The formation energy and shear modulus given here for 7 crystals that contain nitrogen are computed values. They come from PET-OMAD-S calculations carried out with UPET 0.3.1.

<table>
<tr><th>crystal</th><th>structure</th><th>formation energy (eV/atom)</th><th>shear modulus (GPa)</th></tr>
<tr><td>Zr2HfCN2</td><td>Imm2</td><td>−1.6862</td><td>150.5</td></tr>
<tr><td>Zr2Ta2CN</td><td>P3m1</td><td>−0.9157</td><td>79.2</td></tr>
<tr><td>Nb6C5N</td><td>P-31m</td><td>−0.7124</td><td>149.2</td></tr>
<tr><td>Al4AsPN2</td><td>P-42m</td><td>−0.6847</td><td>65.5</td></tr>
<tr><td>Ta2Zn3CdN6</td><td>C2</td><td>−0.4350</td><td>25.6</td></tr>
<tr><td>GaInAsN</td><td>I2_12_12_1</td><td>−0.1303</td><td>45.1</td></tr>
<tr><td>Al2In3Sb3N2</td><td>Imm2</td><td>−0.0094</td><td>16.9</td></tr>
</table>

Crystals with a higher formation energy tend to have a lower shear modulus. The trend is not strict. Nb6C5N and Zr2Ta2CN run against this trend. Nb6C5N has the higher formation energy (−0.7124 eV/atom against −0.9157 eV/atom). Yet its shear modulus is higher, at 149.2 GPa against 79.2 GPa. Of all crystals listed, Zr2HfCN2 has the highest shear modulus (150.5 GPa). Al2In3Sb3N2 has the lowest shear modulus (16.9 GPa).